Results for crystals that contain gallium, band gaps

With PBE in Quantum ESPRESSO 7.5, the band gaps were calculated for 10 crystals that contain gallium. The results are listed in the table. The mean atomic mass is not a result of the calculations. It follows from the formula.

```
crystal            mean atomic mass (u)  band gap (eV)
GaIn2Sb3 (C222_1)                   111          0.000
Ga3In4As6P (R3m)                     82          0.000
Al3Ga2BSb6 (P3m1)                    80          0.000
ScGa2BAs4 (Pm)                       62          0.179
Ga2InBP4 (P3m1)                      49          0.000
ZnGa2S4 (Ama2)                       48          1.395
AlGa2P3 (C222)                       43          1.642
Sc2AlGaO6 (P-6m2)                    28          3.045
Al2GaN3 (Immm)                       28          2.474
GaAl3N4 (Pm)                         26          3.400
```

When the crystals are compared, a higher mean atomic mass is usually matched by a smaller band gap. ScGa2BAs4 is an exception. Its mean atomic mass is higher than that of Ga2InBP4 (62 u against 49 u). Yet its band gap, 0.179 eV, is larger than that of Ga2InBP4, 0.000 eV. Of these crystals, 5 contain aluminium. Their mean band gap is 2.112 eV. For the others, it is 0.315 eV.